Listed here are 6 crystals that contain tellurium with their effective hole mass and band gap. The values were calculated with r2SCAN, using VASP 6.6.1. Before these calculations, the structures were relaxed with PBEsol. The mean atomic mass requires no calculation beyond the formula itself.

```
crystal	mean atomic mass (u)	hole mass (mₑ)	band gap (eV)
BiSbTe2S (Pm)	123.60	0.1	0.45
MgCdTe2 (P-4m2)	97.98	0.3	2.10
Ga2Tl2Te3Se (Pma2)	126.25	0.4	0.40
Mg3ZnTe4 (Cm)	81.09	0.4	2.22
PbTeO3 (P2_1/m)	76.56	1.3	2.56
Mg2Te3O8 (C2/c)	43.03	1.3	3.75
```

The band gap is largest for Mg2Te3O8 and smallest for Ga2Tl2Te3Se, the two values being 3.75 eV and 0.40 eV. In this table the order by mean atomic mass runs exactly counter to the order by band gap at every position. A mean band gap of 2.69 eV is found for the 3 crystals that contain magnesium, and one of 1.14 eV for the remainder.